# Minimum direct gaps of crystals that contain hydrogen

Calculated values of the minimum direct gaps are reported for 8 crystals that contain hydrogen. VASP 6.6.1 was used throughout, with PBEsol as the method. The mean atomic mass is included for reference and is derived from the chemical formula rather than from the calculations.

| crystal | minimum direct gap (eV) | mean atomic mass (u) |
|---|---|---|
| Cu2HIO (Pnma) | 0.56 | 54.20 |
| Cs2AlInH6 (Fm-3m) | 1.12 | 41.37 |
| CaGeBH (P3m1) | 1.72 | 31.13 |
| CaH2 (P6_3/mmc) | 2.07 | 14.03 |
| CdAgHCO3 (P-6m2) | 2.08 | 40.19 |
| KCuH2O2 (C2) | 2.41 | 22.78 |
| NaH2IO2 (Cmcm) | 2.49 | 30.65 |
| Li6HS2Cl (C2) | 3.80 | 14.22 |

The minimum direct gap ranges from 0.56 eV for Cu2HIO to 3.80 eV for Li6HS2Cl. A higher mean atomic mass is generally accompanied by a smaller minimum direct gap, although the trend is not strict. This tendency does not hold for NaH2IO2 and CaH2. Although NaH2IO2 has the higher mean atomic mass of the two (30.65 u against 14.03 u), its minimum direct gap, 2.49 eV, is larger than that of CaH2, 2.07 eV.